**Calculated densities of states near the Fermi level of crystals that contain aluminium**

The following 12 crystals that contain aluminium are listed with their densities of states near the Fermi level, as calculated with MS2 in the program GPAW. All structures used here had previously been relaxed with r2SCAN. The mean atomic mass follows from the formula alone and does not come from the calculations.

| crystal | structure | DOS within 0.2 eV of the Fermi level (states/eV per atom) | mean atomic mass (u) |
|---|---|---|---|
| BaAl2SnO6 | P4/mmm | 0.15 | 40.6 |
| TaAl6Cu | P4/mmm | 0.52 | 50.8 |
| AlBC | P-6m2 | 0.16 | 16.6 |
| Al3Au | P6_3/mmc | 0.44 | 69.5 |
| NaAlGe | P4/nmm | 0.13 | 40.9 |
| TiTaAl6 | P4/mmm | 0.27 | 48.8 |
| Zr2Al | I4/mcm | 1.07 | 69.8 |
| AlP | NiAs type | 0.12 | 29.0 |
| NbAl | Cmmm | 0.43 | 59.9 |
| Y3AlP4 | Pm-3m | 0.13 | 52.2 |
| Ba3Al2Si2 | Immm | 0.42 | 74.6 |
| TaAlCo6 | P-6m2 | 0.70 | 70.2 |

There is a tendency for a higher density of states near the Fermi level to go with a higher mean atomic mass. One counterexample is TaAl6Cu, whose density of states near the Fermi level of 0.52 states/eV per atom is higher than that of Ba3Al2Si2 (0.42 states/eV per atom), although its mean atomic mass, 50.8 u, is lower than the 74.6 u of Ba3Al2Si2. Likewise, the mean atomic mass of AlBC is lower than that of NaAlGe (16.6 u and 40.9 u), even though AlBC has a higher density of states near the Fermi level (0.16 states/eV per atom and 0.13 states/eV per atom). The highest density of states near the Fermi level in the table belongs to Zr2Al (1.07 states/eV per atom), the lowest to AlP (0.12 states/eV per atom).